Here are 6 crystals of the CdI2 type that contain platinum, each with its density of states near the Fermi level, lattice parameter c, volume per atom and density. None of these numbers is measured. They come from PBE calculations that I ran in GPAW 26.7.0.

| crystal | DOS within 0.2 eV of the Fermi level (states/eV per atom) | c (Å) | volume per atom (Å³) | density (g/cm³) |
|---|---|---|---|---|
| PtTe2 | 0.4 | 5.3347 | 25.66 | 9.7 |
| Fe2Pt | 1.0 | 6.2060 | 13.69 | 12.4 |
| Cu2Pt | 0.4 | 6.4053 | 13.49 | 13.2 |
| Ni2Pt | 1.6 | 6.2657 | 12.81 | 13.5 |
| Pd2Pt | 2.0 | 6.8492 | 15.38 | 14.7 |
| Pt2Ru | 1.3 | 6.7769 | 14.99 | 18.1 |

Pd2Pt has the largest lattice parameter c here (6.8492 Å), while PtTe2 sits at the other end with 5.3347 Å. Crystals with a higher density mostly turn out to have a larger lattice parameter c as well. The rule does not hold for Ni2Pt compared with Cu2Pt. Its density is higher (13.5 g/cm³ versus 13.2 g/cm³), but its lattice parameter c is smaller (6.2657 Å versus 6.4053 Å).

Volumes calculated with PBE tend to be slightly larger than measured, so the densities are slightly too low.